### Table: mean nearest-neighbour distance and density of crystals of space group I4mm that contain molybdenum

This table collects calculated mean nearest-neighbour distance and density for 8 crystals of space group I4mm that contain molybdenum. The calculations used PET-OMat-S and were carried out in UPET. The column for mean atomic mass is derived from the formula of each crystal and involves no calculation.

| crystal | mean atomic mass (u) | mean nearest-neighbour distance (Å) | density (g/cm³) |
|---|---|---|---|
| Ta2W2Mo | 165.1 | 2.7690 | 16.3 |
| AlWMo | 102.3 | 2.6996 | 10.8 |
| InFeMo | 88.9 | 2.6039 | 9.2 |
| MoSiGe | 65.6 | 2.6385 | 7.5 |
| CrAlMo | 58.3 | 2.5690 | 6.8 |
| Al6CuIrMo | 57.1 | 2.5389 | 5.5 |
| HfMoO5 | 50.6 | 1.8690 | 4.3 |
| NbMoO5 | 38.4 | 1.9015 | 3.4 |

At 16.3 g/cm³, the density of Ta2W2Mo is the highest in the set. The density of NbMoO5, 3.4 g/cm³, is the lowest. Sorted by density, the crystals stand in exactly the same order as sorted by mean atomic mass.